# Minimum direct gaps of crystals that contain carbon

The minimum direct gaps shown below were not measured but calculated, with PBE+D3(BJ) in CP2K 2026.2, for 13 crystals that contain carbon. Before these calculations, the crystal structures had already been relaxed with a different method, PBE. We should keep in mind that the mean atomic mass is fixed by the formula and is therefore not a calculated result.

| crystal | structure | minimum direct gap (eV) | mean atomic mass (u) |
|---|---|---|---|
| SiC | P3m1 | 3.046 | 20.05 |
| CaCO3 | Pnma | 4.706 | 20.02 |
| Ga2CS | R3m | 0.967 | 45.88 |
| SiPbC2 | P3m1 | 0.756 | 64.83 |
| Si2SnCO8 | C2 | 2.902 | 26.24 |
| SnC | R3m | 1.423 | 65.36 |
| CaCO3 | Ama2 | 4.910 | 20.02 |
| Al2Ga2C3 | R-3m | 1.927 | 32.78 |
| SiC | wurtzite | 3.977 | 20.05 |
| SiGe7Sn2C10 | C2 | 1.476 | 44.70 |
| Si4GeC5 | I-4m2 | 1.657 | 24.50 |
| BaMgC2O6 | R-3m | 4.192 | 28.17 |
| CO2 | P6_222 | 6.127 | 14.67 |

There is a clear inverse trend between the minimum direct gap and the mean atomic mass. On the whole, the crystals with a larger minimum direct gap show a lower mean atomic mass. An exception can be found in BaMgC2O6 and SiC (P3m1). With 4.192 eV, BaMgC2O6 has a larger minimum direct gap than SiC (P3m1) with 3.046 eV, yet its mean atomic mass (28.17 u) is higher than the mean atomic mass of SiC (P3m1) (20.05 u). Of all the crystals listed, CO2 has the largest minimum direct gap (6.127 eV) and SiPbC2 the smallest (0.756 eV).

We should add that calculations alone do not show whether all of these crystals can be made. Several of them are so far purely theoretical.